# Table of change in volume per atom, distance to the site's neighbours and density of states near the Fermi level for point defects in crystals that contain niobium

Calculations with rVV10 in the unnamed code gave change in volume per atom, distance to the site's neighbours and density of states near the Fermi level for 13 point defects in crystals that contain niobium, as tabulated below.

| crystal | crystal structure | defect | change in volume (%) | mean distance to neighbours (Å) | DOS within 0.4 eV of the Fermi level (states/eV per atom) |
|---|---|---|---|---|---|
| NbSe2 | P6_3/mmc | Ta-doped, cell of 24 atoms | -0.030 | 2.6280 | 0.734 |
| TaNbPdSe6 | Cm | Sb-doped, cell of 45 atoms | 0.393 | 2.9453 | 0.279 |
| TiNb2PtS8 | P3m1 | W-doped, cell of 48 atoms | -0.347 | 2.4772 | 0.399 |
| NbWSeS3 | Cm | Te-doped, cell of 24 atoms | 1.520 | 2.7944 | 0.485 |
| Nb2Sn2SeS7 | P3m1 | Bi-doped, cell of 36 atoms | 2.954 | 2.8418 | 0.404 |
| NbWS4 | P-6m2 | Bi-doped, cell of 24 atoms | 4.294 | 2.7011 | 0.235 |
| NbS3 | P-1 | 25% Zr | 1.652 | 2.6575 | 0.223 |
| NbWSe2S2 | Pm | 12.5% P | -0.111 | 2.4622 | 0.547 |
| NbS2 | CdI2 type | V-doped, cell of 27 atoms | -0.442 | 2.4539 | 0.518 |
| NbMoS4 | P-6m2 | 25% Sb | 6.237 | 3.0437 | 0.256 |
| NbW3Se8 | P-6m2 | I-doped, cell of 36 atoms | 1.019 | 2.8547 | 0.298 |
| NbSn2Se3S3 | P3m1 | Te-doped, cell of 36 atoms | 1.042 | 2.8768 | 0.291 |
| NbWSe4 | P-6m2 | 6.25% P | -0.671 | 2.4402 | 0.513 |

Crystals with a larger change in volume per atom mostly have a lower density of states near the Fermi level. Bi-doped Nb2Sn2SeS7 and Sb-doped TaNbPdSe6 do not fit this pattern. Change in volume per atom is larger for Bi-doped Nb2Sn2SeS7 (2.954 % against 0.393 %), while its density of states near the Fermi level is higher (0.404 states/eV per atom against 0.279 states/eV per atom). Another exception: Ta-doped NbSe2 has a larger change in volume per atom than NbWSe4 with 6.25% P (-0.030 % versus -0.671 %), while its density of states near the Fermi level is higher (0.734 states/eV per atom versus 0.513 states/eV per atom). At the top of the density of states near the Fermi level range is Ta-doped NbSe2 with 0.734 states/eV per atom. At the bottom is NbS3 with 25% Zr with 0.223 states/eV per atom.